The table lists the work function, mean nearest-neighbour distance and surface energy of 10 films with (100) faces that contain germanium, calculated with LDA in VASP 6.6.1.

| crystal | crystal structure | film | work function (eV) | mean nearest-neighbour distance (Å) | surface energy (J/m²) |
|---|---|---|---|---|---|
| NiGe(100) | Pnma | 7.9 Å | 4.89 | 2.3262 | 2.173 |
| TiNiGe(100) | Pnma | 9.2 Å | 3.21 | 2.3335 | 2.685 |
| Ti2Ni2SiGe(100) | Pmn2_1 | 5.5 Å | 4.78 | 2.3521 | 2.781 |
| CaBe2Ge2(100) | P4/nmm | 3.9 Å | 4.02 | 2.3528 | 1.125 |
| PdPtSiGe(100) | Pmn2_1 | 7.2 Å | 4.95 | 2.3907 | 1.643 |
| PtIrGe2(100) | Pmn2_1 | 3.7 Å | 4.99 | 2.4503 | 1.349 |
| PtGe(100) | Pnma | 5.7 Å | 5.25 | 2.4552 | 1.627 |
| ZrNiGe2(100) | Pmn2_1 | 3.9 Å | 4.73 | 2.4707 | 1.504 |
| Pd2GeSn(100) | Pmn2_1 | 5.4 Å | 4.61 | 2.4934 | 1.334 |
| Ce2SiGe(100) | Pmn2_1 | 3.9 Å | 3.02 | 2.6819 | 1.271 |

Ce2SiGe(100) shows the largest mean nearest-neighbour distance in the table, 2.6819 Å, while NiGe(100) shows the smallest, 2.3262 Å. Crystals with a higher surface energy mostly have a smaller mean nearest-neighbour distance. The tendency fails for ZrNiGe2(100) and CaBe2Ge2(100). Although ZrNiGe2(100) has the higher surface energy, 1.504 J/m² against 1.125 J/m², its mean nearest-neighbour distance of 2.4707 Å is larger than the 2.3528 Å of CaBe2Ge2(100).